**Crystals that contain sulfur and their density and band gap**

Here we collect 6 crystals that contain sulfur. For each one the table gives the density and band gap, calculated with PBE using GPAW 26.7.0.

```
crystal          structure  density (g/cm³)  band gap (eV)
ZnHg2SeS2             P3m1              6.6           0.00
Ga2TeS2             I4/mmm              5.4           0.00
Zn4Be2Cd3Hg3S12         Cm              5.0           0.79
Ge2TeS3               Ima2              4.7           0.00
Zr2HfTiS8             C222              4.0           0.16
Be4Se3S              P-43m              3.8           2.61
```

Crystals with a larger band gap tend to have a lower density, though not in every case. The tendency does not hold for Zn4Be2Cd3Hg3S12 and Ge2TeS3. The band gap of Zn4Be2Cd3Hg3S12 is 0.79 eV and that of Ge2TeS3 is 0.00 eV, but the density of Zn4Be2Cd3Hg3S12 (5.0 g/cm³) is higher than that of Ge2TeS3 (4.7 g/cm³).